A table of formation energy and band gap for crystals that contain chlorine

This table brings together 9 crystals that contain chlorine and their formation energy and band gap. The numbers come from PBE+D3(BJ) calculations run in VASP.

```
crystal	structure	formation energy (eV/atom)	band gap (eV)
VWP2Cl2	P-6m2	-0.05	0.00
CuSbI2Cl2	P3m1	-0.38	0.00
ZrVAs2Cl2	Pm	-0.74	0.00
ScVAs2Cl2	Pm	-0.86	0.41
SbI3Cl2F6	P-1	-1.41	1.55
Sc2PBrCl2	P2/m	-1.54	1.32
Ba2InAuCl8	P4mm	-1.60	0.00
ScTaCl8	P2	-1.71	2.06
CaTiCl2O2	Pmm2	-2.56	1.50
```

- No crystal here goes above the formation energy of VWP2Cl2, which is -0.05 eV/atom, or below that of CaTiCl2O2, which is -2.56 eV/atom.
- The band gap and the formation energy mostly pull in opposite directions here: a larger band gap usually comes with a lower formation energy.
- Not every crystal fits, though. ScVAs2Cl2 has a larger band gap than Ba2InAuCl8 (0.41 eV against 0.00 eV), yet a higher formation energy (-0.86 eV/atom against -1.60 eV/atom).

As a rule, the band gaps we get from PBE+D3(BJ) are smaller than the measured ones.